# Crystals that contain gold, net spin moment per atom and degree of spin polarisation near the Fermi level

I ran LDA calculations in GPAW for 9 crystals that contain gold, and the table collects their net spin moment per atom and degree of spin polarisation near the Fermi level. All structures come from an earlier relaxation with PBEsol. The mean atomic mass needs no calculation and follows directly from each formula.

| crystal | mean atomic mass (u) | net moment per atom (μB) | degree of spin polarisation (%) |
|---|---|---|---|
| InCoAu (P6_3/mmc) | 124 | 0.1 | 27 |
| MnAuP (P-62m) | 94 | 1.0 | 30 |
| GaFe2Au (Heusler) | 95 | 1.1 | 53 |
| NiAu (C2/m) | 128 | 0.2 | 53 |
| Fe2Co3Au3 (P4mm) | 110 | 1.3 | 58 |
| NiAuPd2 (P3m1) | 117 | 0.3 | 60 |
| In2CoAu4Sn (Pmm2) | 149 | 0.2 | 61 |
| ZnCo3Au3Pd (P4mm) | 117 | 0.7 | 73 |
| CeAu2Si2 (I4/mmm) | 118 | 0.1 | 75 |

On the whole, mean atomic mass falls as net spin moment per atom rises in this table, with some exceptions. One exception is NiAu: its net spin moment per atom is larger than that of CeAu2Si2 (0.2 μB against 0.1 μB), yet its mean atomic mass is higher (128 u against 118 u).